# Crystals of space group P6/mmm that contain boron: density and volume per atom

The density and volume per atom given here for 14 crystals of space group P6/mmm that contain boron are calculated values, obtained with SevenNet-l3i5 in SevenNet. The mean atomic mass follows from the composition and is therefore not a calculated result.

```
crystal   density (g/cm³)  mean atomic mass (u)  volume per atom (Å³)
AlB2                3.143                    16                   8.6
MgFeB4              4.196                    21                   8.1
ScB2                3.661                    22                  10.1
TiB2                4.481                    23                   8.6
VB2                 5.110                    24                   7.9
CrB2                5.315                    25                   7.7
CrMoB4              6.445                    32                   8.2
YB2                 5.025                    37                  12.2
ZrB2                6.030                    38                  10.4
YCo4B               7.484                    56                  12.4
GdCo3B2             8.921                    59                  11.0
LuB2                9.645                    66                  11.3
HfB2               11.112                    67                  10.0
LuYIr6B4           14.923                   122                  13.5
```

In most cases, the mean atomic mass is higher where the volume per atom is larger. The tendency is not followed by YB2 and HfB2. Although the volume per atom of YB2 is larger (12.2 Å³ against 10.0 Å³), its mean atomic mass is lower than that of HfB2 (37 u against 67 u). For the 3 crystals that contain yttrium, the mean volume per atom amounts to 12.7 Å³. For all others it is 9.3 Å³. Among the crystals listed, LuYIr6B4 has the largest volume per atom, at 13.5 Å³, and CrB2 the smallest, at 7.7 Å³.